# Computed Fermi velocity and density of states near the Fermi level for crystals with the rock-salt structure

For 9 crystals with the rock-salt structure, the Fermi velocity and density of states near the Fermi level come from calculations with WC in Elk. The table collects them. The structures used here were relaxed with PBEsol before these calculations were made. The calculations do not give the mean atomic mass. It is derived from the formula of each crystal.

```
crystal  mean atomic mass (u)  mean Fermi velocity (×10⁵ m/s)  DOS within 0.2 eV of the Fermi level (states/eV per atom)
PtTe                    161.3                            11.3                                                       0.53
WP                      107.4                             5.2                                                       1.06
PrO                      78.5                             1.0                                                       3.23
InS                      73.4                             7.9                                                       0.49
ZrC                      51.6                             5.6                                                       0.15
CuO                      39.8                             4.8                                                       0.72
FeO                      35.9                             3.1                                                       0.66
CrN                      33.0                             2.5                                                       1.16
ScC                      28.5                             5.8                                                       0.69
```

The density of states near the Fermi level is highest for PrO (3.23 states/eV per atom) and lowest for ZrC (0.15 states/eV per atom). Crystals with a higher Fermi velocity mostly have a lower density of states near the Fermi level. Compare PtTe with ZrC. The Fermi velocity is 11.3 ×10⁵ m/s for PtTe and 5.6 ×10⁵ m/s for ZrC. The density of states near the Fermi level is 0.53 states/eV per atom for PtTe and 0.15 states/eV per atom for ZrC, so it is higher for the crystal with the higher Fermi velocity. Likewise, WP and FeO run against the tendency. For WP, the Fermi velocity is 5.2 ×10⁵ m/s and the density of states near the Fermi level is 1.06 states/eV per atom. For FeO, the values are 3.1 ×10⁵ m/s and 0.66 states/eV per atom. So WP has the higher Fermi velocity but the higher density of states near the Fermi level. The 3 crystals that contain oxygen have a mean density of states near the Fermi level of 1.54 states/eV per atom. The others have a mean of 0.68 states/eV per atom.